### Minimum optical phonon frequency, Debye temperature and heat capacity at 300 K in crystals of space group P2_1/c

I ran PET-OMAD-S calculations in UPET on 9 crystals of space group P2_1/c to get their minimum optical phonon frequency, Debye temperature and heat capacity at 300 K. The table gives the results.

| crystal | min. optical phonon at Γ (cm⁻¹) | elastic Debye temperature (K) | isobaric heat capacity at 300 K (J/(K·mol of atoms)) |
|---|---|---|---|
| HfSe2 | 58.06 | 253.0 | 24 |
| CdP4 | 24.15 | 296.4 | 22 |
| HfS2 | 70.97 | 306.5 | 23 |
| OsAsS | 122.87 | 430.7 | 22 |
| RuAsS | 133.59 | 489.8 | 22 |
| OsP4 | 142.01 | 512.2 | 20 |
| FeAsS | 139.66 | 566.3 | 21 |
| RuP4 | 178.31 | 590.6 | 20 |
| TiO2 | 136.63 | 726.1 | 18 |

RuP4 has the highest minimum optical phonon frequency in the table, 178.31 cm⁻¹, and CdP4 the lowest, 24.15 cm⁻¹. On the whole, the minimum optical phonon frequency is higher where the Debye temperature is higher. An exception I find is TiO2, whose Debye temperature (726.1 K) is higher than that of OsP4 (512.2 K) while its minimum optical phonon frequency (136.63 cm⁻¹) is lower than that of OsP4 (142.01 cm⁻¹).